### Values of Poisson's ratio and mean nearest-neighbour distance for crystals of space group Cm

Here you'll find 20 crystals of space group Cm. For each, the Poisson's ratio and mean nearest-neighbour distance were calculated with PET-OMat-S in UPET 0.3.1.

```json
[
  {"crystal": "Ta2NbPO10", "Poisson's ratio": 0.2719, "mean nearest-neighbour distance (Å)": 1.80},
  {"crystal": "Ti2VCr2N5", "Poisson's ratio": 0.2717, "mean nearest-neighbour distance (Å)": 2.01},
  {"crystal": "HfSi3Ge2N8", "Poisson's ratio": 0.2098, "mean nearest-neighbour distance (Å)": 1.88},
  {"crystal": "HfTiPb2N4", "Poisson's ratio": 0.3064, "mean nearest-neighbour distance (Å)": 2.06},
  {"crystal": "AlGa3SbAs2P", "Poisson's ratio": 0.2398, "mean nearest-neighbour distance (Å)": 2.47},
  {"crystal": "Si2Ge7Sn3", "Poisson's ratio": 0.2320, "mean nearest-neighbour distance (Å)": 2.52},
  {"crystal": "GaAgHg2SeS3", "Poisson's ratio": 0.3467, "mean nearest-neighbour distance (Å)": 2.43},
  {"crystal": "MnCdS2", "Poisson's ratio": 0.3718, "mean nearest-neighbour distance (Å)": 2.46},
  {"crystal": "AlIn5As3P3", "Poisson's ratio": 0.2744, "mean nearest-neighbour distance (Å)": 2.56},
  {"crystal": "Al3InBi3As", "Poisson's ratio": 0.2825, "mean nearest-neighbour distance (Å)": 2.67},
  {"crystal": "In6SbAs5", "Poisson's ratio": 0.2796, "mean nearest-neighbour distance (Å)": 2.69},
  {"crystal": "Cd6SeS5", "Poisson's ratio": 0.3516, "mean nearest-neighbour distance (Å)": 2.58},
  {"crystal": "MgNbVO6", "Poisson's ratio": 0.3254, "mean nearest-neighbour distance (Å)": 1.84},
  {"crystal": "ZrNb2MoN4", "Poisson's ratio": 0.2624, "mean nearest-neighbour distance (Å)": 2.22},
  {"crystal": "ZnCd9Hg2S12", "Poisson's ratio": 0.3491, "mean nearest-neighbour distance (Å)": 2.53},
  {"crystal": "AlGa3Au2P6", "Poisson's ratio": 0.3397, "mean nearest-neighbour distance (Å)": 2.37},
  {"crystal": "Al2In3SbAs4", "Poisson's ratio": 0.2696, "mean nearest-neighbour distance (Å)": 2.58},
  {"crystal": "Si6SnC", "Poisson's ratio": 0.2559, "mean nearest-neighbour distance (Å)": 2.18},
  {"crystal": "Al5Cu4Au", "Poisson's ratio": 0.2973, "mean nearest-neighbour distance (Å)": 2.48},
  {"crystal": "Ni7IrSi8", "Poisson's ratio": 0.3203, "mean nearest-neighbour distance (Å)": 2.31}
]
```

The mean nearest-neighbour distance doesn't follow the Poisson's ratio in any obvious pattern across this table. In6SbAs5 comes out on top for mean nearest-neighbour distance with 2.69 Å, while Ta2NbPO10 sits at the bottom with 1.80 Å.